Listed here are 10 crystals of space group Pmmm with their Fermi velocity and density of states near the Fermi level, as calculated with LDA in FLEUR. The structures used here had been relaxed beforehand with PBEsol, not with the method of the calculations themselves. The mean atomic mass in the table is not a result of the calculations. It follows directly from the formula.

| crystal | mean Fermi velocity (×10⁵ m/s) | DOS within 0.2 eV of the Fermi level (states/eV per atom) | mean atomic mass (u) |
|---|---|---|---|
| ZrNbSi2 | 5.1 | 0.574 | 60.08 |
| Mn2AlAu | 2.8 | 0.910 | 83.46 |
| AlCuIr | 8.0 | 0.360 | 94.25 |
| TiTaSi2 | 4.9 | 0.555 | 71.25 |
| Ni3Pt | 2.2 | 1.678 | 92.79 |
| ZrVSi2 | 3.8 | 0.742 | 49.58 |
| NiRu3 | 3.8 | 1.203 | 90.48 |
| FeCoNiPd | 3.3 | 0.779 | 69.97 |
| ZrTaSi2 | 5.6 | 0.541 | 82.09 |
| Fe2CoPt | 2.5 | 1.377 | 91.43 |

The highest Fermi velocity in the table belongs to AlCuIr (8.0 ×10⁵ m/s), the lowest to Ni3Pt (2.2 ×10⁵ m/s). On the whole, the density of states near the Fermi level is lower where the Fermi velocity is higher. Compare NiRu3 and FeCoNiPd. Although the Fermi velocity of NiRu3 (3.8 ×10⁵ m/s) is higher than that of FeCoNiPd (3.3 ×10⁵ m/s), the density of states near the Fermi level of NiRu3 (1.203 states/eV per atom) is higher than that of FeCoNiPd (0.779 states/eV per atom). The 3 crystals that contain nickel have a mean Fermi velocity of 3.1 ×10⁵ m/s. The others average 4.7 ×10⁵ m/s.